The entries of the following table give the maximum zone-centre phonon frequency without LO shift, volume per atom and formation energy of 8 crystals that contain nitrogen, as computed with PET-OMAD-S in UPET. Of the quantities in the table, the mean atomic mass is the one that follows from the formula rather than from a calculation.

| crystal | max. phonon at Γ, no LO shift (cm⁻¹) | volume per atom (Å³) | mean atomic mass (u) | formation energy (eV/atom) |
|---|---|---|---|---|
| Sc6AlInN8 (P-42m) | 671 | 13.8 | 32.72 | -1.4529 |
| AlInAs2N4 (P3m1) | 685 | 13.5 | 43.46 | 0.1884 |
| Al2GaIn3N6 (P3m1) | 771 | 13.1 | 46.02 | -0.4983 |
| TlAu3IN (P3m1) | 500 | 26.4 | 156.03 | 0.4207 |
| GeSn5N8 (F-43m) | 759 | 12.6 | 55.59 | 0.0578 |
| Sc5AlN6 (P31m) | 661 | 12.6 | 27.98 | -1.8263 |
| Cu3Ag3AsN (Pmmm) | 866 | 21.7 | 75.40 | 0.6757 |
| Sc4InBN6 (Cm) | 1145 | 11.2 | 32.46 | -1.2266 |

In these crystals, a higher mean atomic mass generally goes along with a higher formation energy. The trend does not hold for every pair. For Sc6AlInN8 the mean atomic mass is 32.72 u, higher than the 32.46 u of Sc4InBN6, but the formation energy of Sc6AlInN8 is -1.4529 eV/atom, which is lower than the -1.2266 eV/atom found for Sc4InBN6. Of the crystals listed, Cu3Ag3AsN has the highest formation energy (0.6757 eV/atom), while the lowest formation energy belongs to Sc5AlN6 (-1.8263 eV/atom).